A table of surface energy and mean nearest-neighbour distance for films with (001) faces

The table below lists the surface energy and mean nearest-neighbour distance of 11 films with (001) faces, all calculated with PET-OMAD-S in UPET 0.3.1.

| crystal | crystal structure | film | surface energy (J/m²) | mean nearest-neighbour distance (Å) |
|---|---|---|---|---|
| CuS2(001) | Pa-3 | 8.6 Å | 0.27 | 2.154 |
| Mg(001) | fcc | 6.8 Å | 0.73 | 3.146 |
| PtSn4(001) | Ccce | 9.8 Å | 0.77 | 2.675 |
| Si2C(001) | Fd-3m | 4.0 Å | 0.86 | 1.968 |
| NiSi(001) | P2_13 | 9.0 Å | 0.98 | 2.306 |
| MoGe2(001) | I4/mmm | 8.2 Å | 1.63 | 2.632 |
| SiGeO4(001) | P2/c | 7.0 Å | 1.67 | 1.709 |
| RhGe(001) | Pnma | 6.5 Å | 1.68 | 2.412 |
| Ti3Sn(001) | Cmcm | 7.1 Å | 1.69 | 2.795 |
| TiSi2(001) | Cmcm | 5.4 Å | 1.94 | 2.473 |
| NbPdSi(001) | Pnma | 11.2 Å | 2.33 | 2.492 |

The highest surface energy belongs to NbPdSi(001), at 2.33 J/m². At the other end sits CuS2(001), whose surface energy of 0.27 J/m² is the lowest in the table. It is worth checking whether mean nearest-neighbour distance and surface energy are related. For these crystals, no clear link can be seen. Compare PtSn4(001) and MoGe2(001): their mean nearest-neighbour distance is nearly the same (2.675 Å and 2.632 Å), but their surface energy differs clearly (0.77 J/m² and 1.63 J/m²).